Below are the gap between filled and empty levels and change in volume per atom of 8 vanadium-doped crystals that contain nitrogen. All values were calculated with r2SCAN using VASP 6.6.1.

```
crystal   crystal structure                     defect  gap between filled and empty levels (eV)  change in volume (%)
Ta2NbN3                 R32  V-doped, cell of 24 atoms                                       0.0                 -1.49
Hf2SN2                P-3m1  V-doped, cell of 30 atoms                                       0.0                 -1.21
MgMoN2             P6_3/mmc  V-doped, cell of 32 atoms                                       0.0                 -0.72
Mg3WN4               Pmn2_1  V-doped, cell of 32 atoms                                       0.1                 -0.92
TiPN3                  Amm2  V-doped, cell of 30 atoms                                       0.7                 -0.56
MgSiN2               Pna2_1  V-doped, cell of 32 atoms                                       0.8                  1.79
Ge2SiN4               I-42d  V-doped, cell of 28 atoms                                       0.9                  2.23
BaSi6N8O               Imm2  V-doped, cell of 32 atoms                                       1.0                  2.23
```

Crystals with a larger change in volume per atom mostly have a larger gap between filled and empty levels as well. Against the tendency, V-doped MgMoN2 has a larger change in volume per atom than V-doped Mg3WN4 (-0.72 % against -0.92 %) and still a gap between filled and empty levels that is smaller, 0.0 eV against 0.1 eV. A mean gap between filled and empty levels of 0.9 eV is found for the 3 crystals that contain silicon, against 0.2 eV for the others.